# Table of maximum zone-centre phonon frequency without LO shift and Poisson's ratio for crystals of space group R-3m

Below you'll find 11 crystals of space group R-3m with their maximum zone-centre phonon frequency without LO shift and Poisson's ratio. These are calculated values. The method was LDA, run in CP2K 2026.2.

| crystal | max. phonon at Γ, no LO shift (cm⁻¹) | Poisson's ratio |
|---|---|---|
| La2GeBr2 | 186.3 | 0.2704 |
| GeBi2Se4 | 201.2 | 0.3535 |
| ZnGeTe2 | 167.5 | 0.3002 |
| C | 1623.9 | 0.2037 |
| Y2Se3 | 228.9 | 0.2825 |
| Sc2Te2Se | 250.2 | 0.2158 |
| Sb2Se3 | 207.1 | 0.2410 |
| ZnSiN2 | 739.8 | 0.2876 |
| CdPbSe2 | 155.9 | 0.3144 |
| As | 236.4 | 0.2040 |
| Si3Ge | 526.0 | 0.2183 |

Crystals with a higher maximum zone-centre phonon frequency without LO shift mostly have a lower Poisson's ratio. It is a tendency, not a strict rule. ZnSiN2 is one case that doesn't fit. Its maximum zone-centre phonon frequency without LO shift of 739.8 cm⁻¹ is higher than the 207.1 cm⁻¹ of Sb2Se3. Its Poisson's ratio of 0.2876 is higher than the 0.2410 of Sb2Se3. For Poisson's ratio, GeBi2Se4 is at the top with 0.3535. C is at the bottom with 0.2037.